We ran PET-OMat-S calculations in UPET 0.3.1 on 8 crystals of space group Pm that contain tin, and the table shows the resulting density, formation energy and mean nearest-neighbour distance. The mean atomic mass is included for reference and is fixed by the formula, not by any calculation.

| crystal | density (g/cm³) | formation energy (eV/atom) | mean nearest-neighbour distance (Å) | mean atomic mass (u) |
|---|---|---|---|---|
| Hg3Pt3Sn2 | 13.96 | −0.132 | 2.7568 | 178 |
| Cd3Pt3Sn2 | 11.90 | −0.285 | 2.7477 | 145 |
| Zn3Pt3Sn2 | 11.93 | −0.375 | 2.6678 | 127 |
| Cu2Ag3PdSn2 | 9.56 | −0.061 | 2.8101 | 99 |
| CoAg2Sn | 9.37 | 0.177 | 2.6752 | 98 |
| NiCu2Ag3Sn2 | 9.29 | 0.040 | 2.7258 | 93 |
| Ge11Sn5 | 5.19 | 0.062 | 2.5601 | 87 |
| ZnSnN2 | 6.29 | 0.030 | 2.0593 | 53 |

- The highest density in the table belongs to Hg3Pt3Sn2 (13.96 g/cm³), and the lowest to Ge11Sn5 (5.19 g/cm³).
- Sorting the table by density shows the mean atomic mass mostly rising with it, so crystals with a higher density usually have a higher mean atomic mass.
- One exception to this is Zn3Pt3Sn2, which has a higher density than Cd3Pt3Sn2 (11.93 g/cm³ against 11.90 g/cm³), yet its mean atomic mass of 127 u is lower than the 145 u of Cd3Pt3Sn2.
- The density of a crystal follows directly from two numbers: the mean atomic mass and the volume per atom. Dividing the first, in u, by the second, in Å³, and multiplying by 1.6605 gives g/cm³.
- Averaged over the 3 crystals that contain platinum, the density is 12.60 g/cm³, compared with 7.94 g/cm³ for the rest.
- Moving down the group in the series Zn3Pt3Sn2 11.93 g/cm³, Cd3Pt3Sn2 11.90 g/cm³, Hg3Pt3Sn2 13.96 g/cm³, the density does not change monotonically.